Here we report calculated maximum gap near the Fermi level and defect formation energy for 11 cadmium interstitials. All values come from r2SCAN calculations run in VASP.

| crystal | crystal structure | defect | max. gap near the Fermi level (eV) | defect formation energy (eV) |
|---|---|---|---|---|
| Cd2SnO4 | Pbam | Cd interstitial, cell of 29 atoms | 0.579 | 4.4 |
| Al2CdSe4 | I-4 | Cd interstitial, cell of 36 atoms | 2.511 | 3.4 |
| Mg5ZnCdSe7 | Imm2 | Cd interstitial, cell of 29 atoms | 0.362 | 2.6 |
| Cd6TeSe3S2 | Pm | Cd interstitial, cell of 25 atoms | 0.492 | 2.6 |
| ZnCdSe2 | R3m | Cd interstitial, cell of 29 atoms | 0.807 | 2.3 |
| ZnCd3Te4 | P-43m | Cd interstitial, cell of 33 atoms | 0.674 | 2.0 |
| CdAs2 | I4_122 | Cd interstitial, cell of 25 atoms | 0.253 | 1.7 |
| In2CdSe4 | I-4 | Cd interstitial, cell of 36 atoms | 1.256 | 1.6 |
| CdTe | wurtzite | Cd interstitial, cell of 37 atoms | 0.597 | 1.6 |
| Cd5Hg2Te6Se | Imm2 | Cd interstitial, cell of 29 atoms | 0.481 | 1.2 |
| Cd5HgSe5S | R3 | Cd interstitial, cell of 25 atoms | 0.900 | 0.6 |

Of all the entries, the Cd interstitial in Al2CdSe4 reaches the largest maximum gap near the Fermi level (2.511 eV), while the Cd interstitial in CdAs2 has the smallest maximum gap near the Fermi level (0.253 eV). The defect formation energy and the maximum gap near the Fermi level vary largely independently of each other across the table.